The table below lists the mean nearest-neighbour distance, band gap and density of 12 crystals of space group Pmc2_1 that contain oxygen, which I calculated with PBEsol in the unnamed plane-wave code. The mean atomic mass did not need a calculation and simply followed from the chemical formula.

```
crystal    mean atomic mass (u)  mean nearest-neighbour distance (Å)  band gap (eV)  density (g/cm³)
TiSiO4                    23.32                               1.6805          3.754              2.1
TiVO4                     27.13                               1.8130          0.000              2.8
NbWO5                     50.96                               1.8330          0.000              4.8
WSnO5                     54.65                               1.8504          1.329              5.7
HfVO4                     48.90                               1.8643          0.000              4.7
ZrVO4                     34.36                               1.8661          0.000              3.3
ZrTiO4                    33.85                               1.8929          2.797              3.1
LaNbO4                    49.30                               2.0329          2.761              6.0
SrSc2TiO6                 32.14                               2.0352          2.282              4.6
ZnCdSnO4                  51.50                               2.0577          0.775              7.2
SrTaNO2                   62.91                               2.0812          1.125              8.0
SrSc2NbO6                 36.64                               2.1046          0.000              5.2
```

There was no clear trend between the mean atomic mass and the band gap in this set.